Table of transverse speed of sound and Young's modulus for crystals that contain magnesium

The table below lists the transverse speed of sound and Young's modulus of 7 crystals that contain magnesium, all calculated with PBEsol+SOC in the unnamed code.

```
crystal     structure  transverse speed of sound (km/s)  Young's modulus (GPa)
Mg3As2          P-3m1                             2.713                  67.45
MgCuBi   half-Heusler                             1.955                  76.28
CsMgBi         P4/nmm                             1.377                  25.27
KMgBi          P4/nmm                             1.671                  31.52
LiMgBi   half-Heusler                             1.646                  40.80
Mg3Bi2          P-3m1                             1.519                  36.29
Mg3Sb2          P-3m1                             2.107                  47.89
```

Crystals with a higher transverse speed of sound tend to have a higher Young's modulus as well. This does not hold for Mg3As2 compared with MgCuBi. With a higher transverse speed of sound, 2.713 km/s versus 1.955 km/s, Mg3As2 nonetheless has a lower Young's modulus, 67.45 GPa versus 76.28 GPa. Along the series Mg3As2 67.45 GPa, Mg3Sb2 47.89 GPa, Mg3Bi2 36.29 GPa, where one element moves down its group, the Young's modulus decreases at each step.